## Crystals of three elements: band gaps

This page gathers band gaps for 14 crystals of three elements. None of these numbers are measured. They come from mBJ calculations run in VASP 6.6.1. Before running these calculations, we relaxed all structures with PBEsol. The mean atomic mass column is not computed by the method. It is fixed by the formula of each crystal.

```
crystal          band gap (eV)  mean atomic mass (u)
Al2B3P5 (Cm)               1.3                    24
LiScS2 (P-6m2)             1.7                    29
GaAsO4 (P3_121)            5.7                    35
ScGaN2 (Fd-3m)             2.4                    36
ScGaN2 (C2/m)              2.2                    36
Sc2InN3 (I-4m2)            3.0                    41
ScInN2 (P4/mmm)            1.6                    47
NaSbS2 (R-3m)              1.7                    52
MnCdS2 (Cm)                2.4                    58
HfSnO4 (P2_1/c)            4.2                    60
Ga4As3P (Amm2)             1.8                    67
MgPbS2 (P3m1)              2.0                    74
Hf2N2O (I4/mmm)            3.1                    80
Cd7Se6S (Imm2)             2.0                    92
```

GaAsO4 comes out on top in band gap, at 5.7 eV, while Al2B3P5 sits at the bottom with 1.3 eV. We do not see any clear link between band gap and mean atomic mass for these crystals. The 3 crystals that contain oxygen have a mean band gap of 4.3 eV. For the others the mean is 2.0 eV.